We calculated the minimum direct gap, estimated Vickers hardness and volume per atom of 6 crystals that contain aluminium with r2SCAN+D4. The calculations were run in the unnamed code. The results are in the table.

| crystal | minimum direct gap (eV) | estimated Vickers hardness (GPa) | volume per atom (Å³) |
|---|---|---|---|
| GaAlP2 (Pmn2_1) | 1.87 | 8.3 | 20.207 |
| Al4AsP3 (Amm2) | 1.78 | 7.6 | 20.915 |
| GaAlAs2 (R3m) | 1.41 | 7.0 | 22.575 |
| AlAs (zinc blende) | 2.71 | 6.8 | 22.661 |
| GaAlSb2 (Pmn2_1) | 1.22 | 5.1 | 28.818 |
| GaAlSb2 (R3m) | 0.72 | 5.1 | 28.827 |

Crystals with a higher estimated Vickers hardness mostly have a smaller volume per atom. This is a trend, not a strict rule.